Arsenic vacancies: calculated defect formation energy and maximum shift of a host atom

The table lists the defect formation energy and maximum shift of a host atom of 13 arsenic vacancies, calculated with PET-OMat-S in UPET 0.3.1.

| crystal | crystal structure | defect | defect formation energy (eV) | max. shift of a host atom (Å) |
|---|---|---|---|---|
| AlB5As6 | Pm | As vacancy (site 4 of 6), cell of 23 atoms | 2.25 | 2.289 |
| B3SbAs2 | P3m1 | As vacancy (site 1 of 2), cell of 23 atoms | 4.04 | 0.954 |
| GaInAsP | I2_12_12_1 | As vacancy, cell of 31 atoms | 2.38 | 0.417 |
| AlGa5As4P2 | R3 | As vacancy (next to 1 Al and 3 Ga), cell of 23 atoms | 2.97 | 0.405 |
| Al2AsP | R3m | As vacancy, cell of 27 atoms | 3.43 | 0.380 |
| GaAs | Cmc2_1 | As vacancy, +1% biaxial strain in the (10-10) plane, cell of 31 atoms | 2.87 | 0.380 |
| Al2In2As3P | R3m | As vacancy (next to 1 Al and 3 In), cell of 31 atoms | 2.16 | 0.326 |
| Al7As3P4 | R3m | As vacancy (site 3 of 3), cell of 41 atoms | 3.50 | 0.269 |
| CoAuAs2 | P-3m1 | As vacancy, cell of 35 atoms | 1.08 | 0.238 |
| AlAs | I-4m2 | As vacancy, +1.5% biaxial strain in the (001) plane, cell of 31 atoms | 3.81 | 0.147 |
| Mg3As2 | P4_2/nmc | As vacancy (site 1 of 3), cell of 39 atoms | 1.65 | 0.140 |
| LiFeAs | P4/nmm | As vacancy, cell of 23 atoms | 2.62 | 0.137 |
| BaTi2As2O | P4/mmm | As vacancy, cell of 23 atoms | 2.50 | 0.134 |

For the crystals listed, the maximum shift of a host atom shows no clear dependence on the defect formation energy. Of the crystals listed, the As vacancy in AlB5As6 has the largest maximum shift of a host atom, at 2.289 Å, and the As vacancy in BaTi2As2O the smallest, at 0.134 Å.